In this exercise we look at 13 crystals of space group P4/mmm. Their Young's modulus, Poisson's ratio and Drude plasma energy were calculated with PBEsol, using the unnamed plane-wave code, and are listed in the table.

```
crystal   Young's modulus (GPa)  Poisson's ratio  Drude plasma energy (eV)
MgPt2W                    274.2             0.27                      5.97
TaW2Mo3                   346.6             0.30                      7.29
InNi2Cu                   187.0             0.31                      4.43
TaMo2                     284.2             0.32                      7.37
Ti2NbRu3                  266.1             0.32                      4.14
Ru2SiGe                   272.7             0.32                      5.87
NbRuMo2                   252.4             0.34                      5.85
Al2PtMo                   178.7             0.35                      4.69
Ti2AlRu                   144.9             0.35                      3.58
NbPtMo2                   208.2             0.37                      7.40
NiRuSi4                   134.6             0.37                      5.10
CoAuSn4                    68.0             0.37                      5.01
AlGaIr2                   184.9             0.38                      4.70
```

Of all the crystals listed, AlGaIr2 has the highest Poisson's ratio (0.38) and MgPt2W the lowest (0.27). A higher Young's modulus mostly goes with a lower Poisson's ratio in this table. NbPtMo2 goes against this tendency. Its Young's modulus is higher than that of Al2PtMo (208.2 GPa against 178.7 GPa), yet its Poisson's ratio, 0.37, is higher than the 0.35 of Al2PtMo. A second exception involves TaMo2 and InNi2Cu. TaMo2 has the higher Young's modulus (284.2 GPa against 187.0 GPa), yet its Poisson's ratio of 0.32 is higher than the 0.31 found for InNi2Cu. InNi2Cu and AlGaIr2 have nearly the same Young's modulus (187.0 GPa and 184.9 GPa), but clearly different values of Poisson's ratio: 0.31 and 0.38.